For 7 crystals that contain selenium I calculated the volume per atom and density with PBE, using VASP 6.6.1. The results are in the table. The mean atomic mass was derived from the formula rather than from the runs.

```json
[
  {"crystal": "Hg4TeSe2S (P3m1)", "volume per atom (Å³)": 31.3, "density (g/cm³)": 7.42, "mean atomic mass (u)": 140.00},
  {"crystal": "Lu4Se3S (Pm-3m)", "volume per atom (Å³)": 21.6, "density (g/cm³)": 9.30, "mean atomic mass (u)": 121.11},
  {"crystal": "GeSe2 (P6_222)", "volume per atom (Å³)": 36.2, "density (g/cm³)": 3.53, "mean atomic mass (u)": 76.86},
  {"crystal": "CaZrAl2Se6 (I-42m)", "volume per atom (Å³)": 22.8, "density (g/cm³)": 4.80, "mean atomic mass (u)": 65.91},
  {"crystal": "Zn3Se2S (Cmcm)", "volume per atom (Å³)": 27.7, "density (g/cm³)": 3.86, "mean atomic mass (u)": 64.36},
  {"crystal": "MoSeO6 (P4/mmm)", "volume per atom (Å³)": 13.4, "density (g/cm³)": 4.20, "mean atomic mass (u)": 33.86},
  {"crystal": "SiH2Se (P4/mmm)", "volume per atom (Å³)": 13.9, "density (g/cm³)": 3.27, "mean atomic mass (u)": 27.27}
]
```

There was a general tendency for a higher density to go with a higher mean atomic mass. This did not hold for MoSeO6 compared with GeSe2. With a higher density of 4.20 g/cm³ against 3.53 g/cm³, MoSeO6 still had a lower mean atomic mass, 33.86 u against 76.86 u.

Although the atoms of GeSe2 were heavier on average, its density was lower than that of MoSeO6. The volume per atom explained this: 36.2 Å³ for GeSe2 compared with 13.4 Å³ for MoSeO6. Since density is mass over that volume, the extra room outweighed the heavier atoms. The density ranged from 3.27 g/cm³ for SiH2Se up to 9.30 g/cm³ for Lu4Se3S. Averaged over the 3 crystals that contain sulfur, the density was 6.86 g/cm³. For the others the mean was 3.95 g/cm³.

As is usual for PBE, the volumes were probably slightly too large and the densities correspondingly slightly too low.